### Films with (010) faces: mean nearest-neighbour distance, band gap, electron affinity and ionisation energy

We calculated the mean nearest-neighbour distance, band gap, electron affinity and ionisation energy of 12 films with (010) faces with PBE, using VASP. The results are summarized in the table.

```
crystal            crystal structure    film  mean nearest-neighbour distance (Å)  band gap (eV)  electron affinity (eV)  ionisation energy (eV)
TaNbO5(010)                   P2_1/m   5.8 Å                               1.8752            2.4                   3.847                    6.21
ScAlN2(010)                       Cm   5.1 Å                               1.8948            1.9                   2.409                    4.36
AlGaSbAs(010)                     Cm   4.2 Å                               2.4832            1.6                   3.703                    5.34
Sb4Te3S3(010)                   C2/m   4.1 Å                               2.5705            1.6                   3.618                    5.22
GeSnO4(010)                 P2_12_12  10.2 Å                               1.8831            1.3                   6.113                    7.45
Zn2CdSe3(010)                   Imm2  18.7 Å                               2.4946            1.2                   4.502                    5.69
ZnAs(010)                       Pbca   7.3 Å                               2.4638            1.1                   3.827                    4.88
Al2GaInN4(010)                    Cm   4.9 Å                               1.8839            1.0                   4.310                    5.28
Ca4AsPI2(010)                   C2/m   6.5 Å                               2.9139            0.7                   2.827                    3.53
GaIn3Sb4(010)                     Cm   9.2 Å                               2.7777            0.7                   3.914                    4.57
LiCoF4(010)                   P2_1/c   4.8 Å                               1.8429            0.3                   7.503                    7.81
Al3Ga2Sb2As3(010)                 Cm   6.3 Å                               2.5191            0.2                   4.808                    5.04
```

In most cases, a crystal whose mean nearest-neighbour distance is larger has a lower ionisation energy. For Sb4Te3S3(010) and ScAlN2(010), the relation is reversed. The mean nearest-neighbour distance of Sb4Te3S3(010) is larger (2.5705 Å against 1.8948 Å), but its ionisation energy is higher (5.22 eV against 4.36 eV). Taking only the 4 crystals that contain arsenic, the ionisation energy averages 4.70 eV. The remaining crystals average 5.82 eV.